# Summary of lattice parameter c and mean nearest-neighbour distance in crystals with the rock-salt structure

This table covers 8 crystals with the rock-salt structure. Their lattice parameter c and mean nearest-neighbour distance were calculated in VASP 6.6.1 at the PBE level. Mean atomic mass is set by the formula alone and is not a calculated quantity.

| crystal | mean atomic mass (u) | c (Å) | mean nearest-neighbour distance (Å) |
|---|---|---|---|
| VN | 32 | 4.1324 | 2.060 |
| NiS | 45 | 8.2206 | 2.370 |
| NiSe | 69 | 8.6649 | 2.497 |
| AlAs | 51 | 9.1889 | 2.652 |
| MnSe | 67 | 9.3232 | 2.692 |
| TbP | 95 | 5.6927 | 2.846 |
| TbAs | 117 | 5.8657 | 2.933 |
| TbTe | 143 | 6.2849 | 3.139 |

In this table, mean atomic mass and lattice parameter c show no clear relation. For the 3 crystals that contain terbium, the mean lattice parameter c is 5.9478 Å, compared with 7.9060 Å for all other entries.